### Table of formation energy and density of states near the Fermi level for crystals of space group Cmmm that contain tin

Using VASP, the formation energy and density of states near the Fermi level of 11 crystals of space group Cmmm that contain tin were calculated with PBEsol. The results are tabulated below. Unlike the other columns, the mean atomic mass follows from the formula alone.

| crystal | mean atomic mass (u) | formation energy (eV/atom) | DOS within 0.2 eV of the Fermi level (states/eV per atom) |
|---|---|---|---|
| TaSnS4 | 71 | −0.590 | 0.28 |
| MoSnO4 | 46 | −1.762 | 0.33 |
| WSnO4 | 61 | −1.729 | 0.43 |
| NbSnO4 | 46 | −2.193 | 0.26 |
| TiSnS4 | 49 | −0.727 | 0.14 |
| Ti2SnO | 58 | −1.298 | 0.39 |
| Au3SnSb2 | 159 | −0.008 | 0.46 |
| La3Sn7 | 125 | −0.714 | 0.52 |
| AgSn3 | 116 | 0.061 | 0.41 |
| TiSnSe4 | 80 | −0.547 | 0.31 |
| FeNi2Sn3 | 88 | −0.203 | 0.62 |

The highest formation energy in the table is found for AgSn3 (0.061 eV/atom), the lowest for NbSnO4 (−2.193 eV/atom). In general, the formation energy is higher where the mean atomic mass is higher. An exception is seen for WSnO4 and TiSnS4: WSnO4 has the higher mean atomic mass of the two (61 u against 49 u), yet its formation energy is lower (−1.729 eV/atom against −0.727 eV/atom). Averaged over the 4 crystals that contain oxygen, the formation energy is −1.746 eV/atom. The remaining crystals average −0.390 eV/atom.